### Table of minimum direct gaps for crystals of three elements

Ran 12 crystals of three elements in the unnamed code with PBEsol0. The table lists the resulting minimum direct gaps. Note on geometry. Relaxed earlier with r2SCAN, a different method. Mean atomic mass was taken from the chemical formula. No calculation involved.

```
crystal,structure,minimum direct gap (eV),mean atomic mass (u)
Cd3Hg2Te5,R3m,1.1,138
ZrTiSe4,Pmmn,1.6,76
GaInN2,Pmn2_1,2.0,53
Zn2Cd3Te5,R3m,2.1,111
ZrTiS4,Pmmn,2.2,45
Ca4P2O,I4/mmm,3.0,34
SnPbO3,Cmcm,4.0,75
SrTiO3,cubic perovskite,4.4,37
ZrTiO4,Pmmn,4.5,34
HfSnO4,Pmma,5.5,60
ScSbO4,I-4,6.2,38
CaSO4,Cmcm,9.2,23
```

CaSO4 has the largest minimum direct gap in the table, 9.2 eV. Cd3Hg2Te5 has the smallest, 1.1 eV. Trend: higher mean atomic mass, smaller minimum direct gap. It holds for most rows, not all. Not all pairs follow. For HfSnO4, mean atomic mass is 60 u and minimum direct gap is 5.5 eV. For Ca4P2O, mean atomic mass is 34 u and minimum direct gap is 3.0 eV. So the higher mean atomic mass comes with the larger minimum direct gap here. Split the table. The 7 crystals that contain oxygen have a mean minimum direct gap of 5.3 eV. The remaining ones have 1.8 eV. Group trend for minimum direct gap: ZrTiO4 4.5 eV, ZrTiS4 2.2 eV, ZrTiSe4 1.6 eV. It falls at every step.